# A computational survey of effective hole mass, band gap and density in crystals of space group I-42m

The table gives the effective hole mass, band gap and density of 10 crystals of space group I-42m, all of which I computed at the PBEsol level using Quantum ESPRESSO. Calculations of this type leave open whether each crystal can be made. Several of them are known only on paper.

```
crystal,hole mass (mₑ),band gap (eV),density (g/cm³)
LiLaTi2O6,2.3,2.1,5.031
K6ZnCdH10,1.8,3.4,2.254
KScZr2O6,1.2,3.1,4.748
KScHf2O6,1.2,3.2,7.166
HfCu2HgS4,1.0,0.6,6.380
KScTi2O6,1.0,2.1,4.227
BaZrAl2O6,1.0,3.0,5.910
ZrAl2PbO6,0.7,1.9,7.246
AlGa3P4,0.2,1.5,3.704
CdCu2SiTe4,0.1,0.4,5.884
```

Of all entries, ZrAl2PbO6 has the highest density (7.246 g/cm³) and K6ZnCdH10 the lowest (2.254 g/cm³). Sorting the crystals by band gap reveals no clear pattern in the density. The series KScTi2O6 4.227 g/cm³, KScZr2O6 4.748 g/cm³, KScHf2O6 7.166 g/cm³ shows a steady rise in density from one member to the next.